Below are net spin moment per atom and density of states near the Fermi level of 6 crystals that contain vanadium. All values were calculated with optB88-vdW in VASP 6.6.1. Structures were relaxed beforehand with PBE+D3(BJ).

| crystal | net moment per atom (μB) | DOS within 0.2 eV of the Fermi level (states/eV per atom) |
|---|---|---|
| VWSe2S2 (P-6m2) | 0.115 | 0.44 |
| VSnS4 (P2/m) | 0.120 | 0.46 |
| VSbSe4 (P-6m2) | 0.152 | 0.44 |
| VPtTe2Se2 (Cm) | 0.160 | 0.48 |
| VBiSe4 (P-6m2) | 0.164 | 0.57 |
| VGaSe2S2 (P-6m2) | 0.225 | 0.71 |

On the whole, density of states near the Fermi level follows net spin moment per atom: the larger the net spin moment per atom, the higher the density of states near the Fermi level, with exceptions. VSbSe4 and VSnS4 go against this: VSbSe4 has the larger net spin moment per atom (0.152 μB against 0.120 μB) but the lower density of states near the Fermi level (0.44 states/eV per atom against 0.46 states/eV per atom).